**Calculated mean nearest-neighbour distance and band gap of films that contain oxygen**

The mean nearest-neighbour distance and band gap in this table belong to 9 films that contain oxygen and result from calculations with r2SCAN in the unnamed code.

| crystal | crystal structure | film | mean nearest-neighbour distance (Å) | band gap (eV) |
|---|---|---|---|---|
| RuO3(11-20) | P6_322 | 4.7 Å | 1.7475 | 0.0 |
| AuO(110) | P2_1/c | 10.9 Å | 2.0101 | 0.0 |
| Ti8Co2O5(10-11) | – | 11 Å, Co at the surface | 2.0451 | 0.0 |
| V4SeO7(110) | – | 13 Å, Se at the surface | 1.9161 | 0.0 |
| InCuO2(11-20) | R-3m | 6.7 Å | 1.8946 | 0.5 |
| Li2NbBiO6(11-20) | R-3 | 7.9 Å | 1.9328 | 1.5 |
| MgZnO2(110) | P4/mmm | 12.7 Å | 2.1096 | 1.9 |
| GeO2(10-11) | P3_121 | 6.9 Å | 1.7071 | 2.3 |
| BaSrZn2S2O2(010) | Amm2 | 3.9 Å | 2.1255 | 3.1 |

The mean nearest-neighbour distance is 1.9161 Å for V4SeO7(110) and 1.9328 Å for Li2NbBiO6(11-20), almost equal. The band gap, however, is 0.0 eV for V4SeO7(110) and 1.5 eV for Li2NbBiO6(11-20). The mean nearest-neighbour distance and the band gap show no clear relation in this table.